## Table of shear modulus, Debye temperature and volume per atom for crystals of space group Imm2 that contain sulfur

For 14 crystals of space group Imm2 that contain sulfur, the table reports the shear modulus, Debye temperature and volume per atom as calculated with PET-OMAD-S in UPET. The formula of each crystal fixes its mean atomic mass, so this column is not a calculated result.

| crystal | shear modulus (GPa) | elastic Debye temperature (K) | volume per atom (Å³) | mean atomic mass (u) |
|---|---|---|---|---|
| Mg3Se2S | 12.95 | 242.19 | 24.9 | 43.8 |
| Zn3SeS2 | 31.37 | 317.58 | 20.2 | 56.5 |
| BeCd2SeS2 | 23.85 | 267.00 | 21.8 | 62.8 |
| Zn7Se6S | 28.96 | 280.09 | 21.9 | 68.8 |
| Zn5TeSe3S | 28.01 | 270.42 | 22.8 | 72.3 |
| Zn3TeSeS | 26.47 | 263.40 | 23.0 | 72.5 |
| ZrHfSi2SeS | 77.99 | 425.44 | 17.1 | 72.8 |
| ZnCdHgS3 | 20.49 | 223.12 | 22.9 | 79.1 |
| TaNbCS | 141.79 | 526.09 | 13.1 | 79.5 |
| Zn3Hg2SeS4 | 23.76 | 236.11 | 22.1 | 80.5 |
| Cd2HgS3 | 16.03 | 191.32 | 24.9 | 86.9 |
| Cd2HgSeS2 | 14.90 | 178.01 | 26.0 | 94.8 |
| Cd3TeSeS | 14.90 | 179.37 | 28.8 | 96.0 |
| Hg3SeS2 | 14.28 | 152.71 | 26.4 | 124.1 |

Crystals with a higher Debye temperature tend to have a higher shear modulus as well, though not in every case. Compared with Cd2HgS3, Mg3Se2S has a higher Debye temperature (242.19 K against 191.32 K) and still a shear modulus that is lower (12.95 GPa against 16.03 GPa). Of all entries, TaNbCS has the highest shear modulus (141.79 GPa) and Mg3Se2S the lowest shear modulus (12.95 GPa). Averaged over the 11 crystals that contain selenium, the shear modulus is 27.04 GPa. The remaining crystals average 59.44 GPa.